What follows are calculated net spin moments per atom for 10 crystals that contain cobalt. I did the calculations in Quantum ESPRESSO 7.5 at the PBEsol level. I should mention that the geometries were relaxed beforehand with PBE. The mean atomic mass is not something I calculated. It follows directly from the formula.

```
crystal             net moment per atom (μB)  mean atomic mass (u)
NaCoO2 (Pmmn)                           0.50                    28
K2CoAgF6 (Fm-3m)                        0.34                    36
AlCo2Cu2 (I4/mmm)                       0.29                    54
NbAlCoNi (P4mm)                         0.00                    59
CoNiCu2 (P3m1)                          0.57                    61
FeCo3Ni3Ru (P-4m2)                      1.30                    64
Co3Ru (C2/m)                            1.16                    69
Co3CuAg2 (P3m1)                         0.84                    76
CoPtSeS (P-6m2)                         0.00                    91
Ta2AlCo4Ag (Cmmm)                       0.00                    92
```

Split by whether they contain aluminium, the crystals give mean net spin moments per atom of 0.10 μB (those 3) and 0.67 μB (the rest). I looked for a trend between net spin moment per atom and mean atomic mass, but the values look scattered.